### Survey of films that contain tin with respect to band gap and electron affinity

The table below lists the band gap and electron affinity of 12 films that contain tin, calculated with LDA in GPAW. The geometries were taken from an earlier relaxation carried out with PBE.

\begin{tabular}{lrrrr}
\hline
crystal & crystal structure & film & band gap (eV) & electron affinity (eV) \\
\hline
SnF2(001) & P4\_12\_12 & 8.5 Å & 3.95 & 1.995 \\
SiGe4Sn(11-20) & P3m1 & 4.1 Å, H-capped & 1.73 & 3.265 \\
SnPbO2(110) & Imma & 7.9 Å & 1.36 & 3.560 \\
SnPbSe2(100) & P4/nmm & 4.3 Å & 1.21 & 3.784 \\
Si2Sn(110) & Imma & 9.7 Å, H-capped & 1.09 & 3.830 \\
SnPb2SeS2(11-20) & P3m1 & 8.5 Å & 0.96 & 3.753 \\
SiSn(100) & Pmm2 & 10.7 Å, H-capped & 0.79 & 3.717 \\
MgSnS2(110) & P4/mmm & 5.6 Å & 0.78 & 3.526 \\
Si3Sn(11-20) & P3m1 & 12.2 Å, H-capped & 0.75 & 3.800 \\
CdSnSb2(11-20) & R3m & 4.7 Å & 0.70 & 4.306 \\
GeSnSb2Te5(010) & Cm & 12.4 Å & 0.54 & 4.119 \\
GeSn(110) & zinc blende & 11.0 Å, H-capped & 0.20 & 4.407 \\
\hline
\end{tabular}

The largest electron affinity in the table belongs to GeSn(110) (4.407 eV), the smallest to SnF2(001) (1.995 eV). There is a general tendency for the electron affinity to be smaller in crystals with a larger band gap. Not every pair follows the trend, however. SnPbSe2(100) has a larger band gap than MgSnS2(110), with 1.21 eV compared with 0.78 eV, but its electron affinity of 3.784 eV is larger than the 3.526 eV of MgSnS2(110). The tendency likewise fails for Si2Sn(110) relative to SiSn(100). With values of 1.09 eV and 0.79 eV, the band gap of Si2Sn(110) is larger, whereas its electron affinity (3.830 eV) is larger than that of SiSn(100) (3.717 eV).